### Crystals that contain hafnium: Drude plasma energy and elastic constant C33

The values of Drude plasma energy and elastic constant C33 in the table come from PBEsol calculations in the unnamed plane-wave code on 6 crystals that contain hafnium.

```
crystal   structure  Drude plasma energy (eV)  C33 (GPa)
Hf2AlC         R-3m                      4.13      247.3
ZrHfTiN3       I4mm                      7.01      548.1
HfNbSi2      P4/mmm                      4.41      343.3
HfVWC2          R3m                      4.18      481.5
Hf2NbCN2      P-3m1                      6.43      479.9
Hf2VCN2        P3m1                      4.53      467.9
```

A higher Drude plasma energy tends to go with a higher elastic constant C33 in this set. One exception involves Hf2VCN2 and HfVWC2. The Drude plasma energy of Hf2VCN2 is higher (4.53 eV against 4.18 eV), but its elastic constant C33 is lower (467.9 GPa against 481.5 GPa). At 548.1 GPa, the elastic constant C33 of ZrHfTiN3 exceeds that of every other crystal here, and at 247.3 GPa, the elastic constant C33 of Hf2AlC falls below all the rest.